## Work function and density of states near the Fermi level for a set of films with (110) faces

The data set covers 8 films with (110) faces. For each of them it gives the work function and density of states near the Fermi level, calculated with PBE+D3(BJ) using CP2K 2026.2. All structures were first relaxed with PBEsol, and these relaxed structures were used here.

```
crystal,crystal structure,film,work function (eV),DOS within 0.2 eV of the Fermi level (states/eV per atom)
LiGaAu(110),half-Heusler,10.6 Å,3.5,0.44
LiCdAg2(110),P4/mmm,6.8 Å,3.9,0.37
LuInCu2(110),Heusler,9.1 Å,3.8,0.50
MgCuBi(110),half-Heusler,6.7 Å,4.2,0.33
CuAgO4(110),Imma,6.1 Å,7.0,0.81
MgAu(110),CsCl type,18.4 Å,4.1,0.31
Mg2CdAu(110),Heusler,7.1 Å,4.0,0.37
NaLiO4(110),P2/m,5.1 Å,4.8,1.00
```

At the top end of the density of states near the Fermi level range stands NaLiO4(110) with 1.00 states/eV per atom. The bottom end is MgAu(110) with 0.31 states/eV per atom. As far as this table goes, density of states near the Fermi level does not follow work function in any clear way. Of the entries, 3 contain magnesium. Their mean density of states near the Fermi level is 0.34 states/eV per atom, while the remaining crystals average 0.62 states/eV per atom.